Results for point defects in crystals that contain germanium: outward shift of the neighbours, gap between filled and empty levels and maximum shift of a host atom

The table lists the outward shift of the neighbours, gap between filled and empty levels and maximum shift of a host atom of 10 point defects in crystals that contain germanium, calculated with PBEsol in VASP 6.6.1.

```
crystal    crystal structure                                               defect  mean outward shift of neighbours (Å)  gap between filled and empty levels (eV)  max. shift of a host atom (Å)
GeSiC2                  P3m1    Ge-on-C antisite (next to 4 Si), cell of 32 atoms                                  0.23                                     0.195                            0.3
HfZn2GeO6                 R3    Ge-on-Zn antisite (site 1 of 2), cell of 40 atoms                                  0.21                                     1.848                            0.2
TiGeO4                  Cmmm                         Ge vacancy, cell of 23 atoms                                  0.20                                     0.109                            0.5
Si5Ge6Sn                  Cm    Sn-on-Si antisite (site 4 of 5), cell of 36 atoms                                  0.17                                     0.274                            0.2
GeSnO4                  Pnc2                  Sn-on-Ge antisite, cell of 24 atoms                                  0.11                                     1.570                            0.1
MgZnGe2O6                 R3                         Mg vacancy, cell of 39 atoms                                  0.07                                     0.000                            0.2
Ge2SiN4                I-42d                         Si vacancy, cell of 27 atoms                                  0.06                                     0.000                            0.1
GeSnTeS                  R3m                         Te vacancy, cell of 27 atoms                                 -0.05                                     0.000                            0.6
Ge3Sn3N8                 P-6  N vacancy (next to 2 Ge and 1 Sn), cell of 27 atoms                                 -0.14                                     0.000                            0.5
Si5Ge2                   R3m          Si vacancy (site 4 of 10), cell of 41 atoms                                 -0.45                                     0.000                            1.0
```

The outward shift of the neighbours and the gap between filled and empty levels tend to rise together. Where the outward shift of the neighbours is larger, the gap between filled and empty levels is mostly larger. The tendency does not hold for the Ge-on-C antisite in GeSiC2 and the Sn-on-Ge antisite in GeSnO4. Although the Ge-on-C antisite in GeSiC2 has the larger outward shift of the neighbours, 0.23 Å against 0.11 Å, its gap between filled and empty levels of 0.195 eV is smaller than the 1.570 eV of the Sn-on-Ge antisite in GeSnO4.